**Density of states near the Fermi level and volume per atom of crystals of space group Pmm2**

Calculated with r2SCAN+rVV10 in VASP, the density of states near the Fermi level and volume per atom of 6 crystals of space group Pmm2 are listed here. The mean atomic mass is not a calculated result but follows from the formula.

```
crystal    DOS within 0.2 eV of the Fermi level (states/eV per atom)  volume per atom (Å³)  mean atomic mass (u)
FeCoPCl                                                         0.62                  16.0                 45.30
FeCoPBr                                                         0.64                  17.2                 56.41
GeSn3C4                                                         0.26                  15.6                 59.60
La2WMoN6                                                        0.08                  13.2                 64.17
FeCoPI                                                          0.52                  18.6                 68.16
Ta2ReMoP4                                                       0.48                  14.9                 95.99
```

Of all entries, FeCoPBr has the highest density of states near the Fermi level (0.64 states/eV per atom) and La2WMoN6 the lowest (0.08 states/eV per atom). Volume per atom and density of states near the Fermi level tend to rise together in this table. The tendency fails for GeSn3C4 and Ta2ReMoP4: volume per atom 15.6 Å³ against 14.9 Å³, density of states near the Fermi level 0.26 states/eV per atom against 0.48 states/eV per atom. The crystal with the larger volume per atom, GeSn3C4, has the lower density of states near the Fermi level. Calculations of this kind do not establish that all of these crystals can be made. Some exist only on paper.